**A table of outward shift of the neighbours and maximum shift of a host atom for point defects in crystals that contain indium**

The following table collects outward shift of the neighbours and maximum shift of a host atom for 10 point defects in crystals that contain indium. These are calculated values, obtained with LDA using the unnamed code.

| crystal | crystal structure | defect | mean outward shift of neighbours (Å) | max. shift of a host atom (Å) |
|---|---|---|---|---|
| ScZnInO4 | R3m | Zn-on-In antisite, cell of 28 atoms | -0.038 | 0.08 |
| In3AsP2 | P3m1 | In-on-P antisite (site 2 of 2), cell of 24 atoms | 0.167 | 0.17 |
| NaInW2O8 | P2 | W vacancy (4-fold site), cell of 23 atoms | -0.215 | 1.19 |
| Al3GaIn2As6 | C2/m | In vacancy, cell of 35 atoms | -0.069 | 0.45 |
| ScAlGaInO6 | R3 | Al-on-Sc antisite, cell of 40 atoms | -0.120 | 0.17 |
| In4SeS5 | C2 | Se-on-S antisite (site 1 of 3), cell of 40 atoms | 0.070 | 0.11 |
| AlGaInAs3 | Cm | As vacancy (next to 2 Al and 2 In), cell of 35 atoms | -0.249 | 0.55 |
| YIn3N4 | Pm-3m | Y vacancy, cell of 31 atoms | 0.060 | 0.06 |
| Ti2InN | P6_3/mmc | In-on-Ti antisite, cell of 32 atoms | 0.096 | 0.13 |
| In2SiS | R3m | S vacancy, cell of 27 atoms | -0.544 | 1.20 |

The maximum shift of a host atom and the outward shift of the neighbours tend to move in opposite directions: where the maximum shift of a host atom is larger, the outward shift of the neighbours is mostly smaller. The tendency is not without exceptions. Compare the In-on-P antisite in In3AsP2 with the Zn-on-In antisite in ScZnInO4: the maximum shift of a host atom of the In-on-P antisite in In3AsP2, 0.17 Å, is larger than the 0.08 Å of the Zn-on-In antisite in ScZnInO4, and yet the outward shift of the neighbours of the In-on-P antisite in In3AsP2, 0.167 Å, is larger than that of the Zn-on-In antisite in ScZnInO4, -0.038 Å. The tendency does not hold for the In-on-Ti antisite in Ti2InN and the Y vacancy in YIn3N4 either. Of the two, the In-on-Ti antisite in Ti2InN has the larger maximum shift of a host atom, 0.13 Å against 0.06 Å for the Y vacancy in YIn3N4, while its outward shift of the neighbours, 0.096 Å, is larger than the 0.060 Å found for the Y vacancy in YIn3N4.